The table below gives the maximum zone-centre phonon frequency without LO shift, lattice parameter a and minimum optical phonon frequency of 12 crystals with the antifluorite structure, calculated with PET-OMat-S in UPET.

| crystal | max. phonon at Γ, no LO shift (cm⁻¹) | a (Å) | min. optical phonon at Γ (cm⁻¹) |
|---|---|---|---|
| In2Pb | 78.7 | 7.434 | 63.2 |
| In2Sn | 111.2 | 7.279 | 81.2 |
| In2Ge | 97.6 | 6.878 | 87.7 |
| In2Ag | 114.6 | 6.721 | 99.6 |
| In2Si | 148.7 | 6.784 | 99.9 |
| Zn2Ge | 133.8 | 6.050 | 110.2 |
| Pt2P | 203.6 | 5.760 | 117.9 |
| Pt2Si | 314.0 | 5.732 | 155.7 |
| Ru2P | 352.7 | 5.542 | 187.8 |
| V2Co | 218.6 | 5.542 | 205.8 |
| Ti2Co | 269.6 | 5.789 | 233.2 |
| Al2Rh | 293.9 | 5.870 | 244.7 |

As a rule, though not without exceptions, the crystals with a larger lattice parameter a are those with a lower maximum zone-centre phonon frequency without LO shift. An exception is Al2Rh compared with Pt2P: although the lattice parameter a of Al2Rh is larger (5.870 Å against 5.760 Å), its maximum zone-centre phonon frequency without LO shift is higher (293.9 cm⁻¹ against 203.6 cm⁻¹). A mean lattice parameter a of 7.019 Å is found for the 5 crystals that contain indium, and one of 5.755 Å for those that do not. Moving down the group within the series In2Si 6.784 Å, In2Ge 6.878 Å, In2Sn 7.279 Å, In2Pb 7.434 Å, the lattice parameter a goes up each time. Comparing Pt2P with Pt2Si shows that similar lattice parameters a (5.760 Å, 5.732 Å) can coexist with quite different maximum zone-centre phonon frequencies without LO shift (203.6 cm⁻¹, 314.0 cm⁻¹).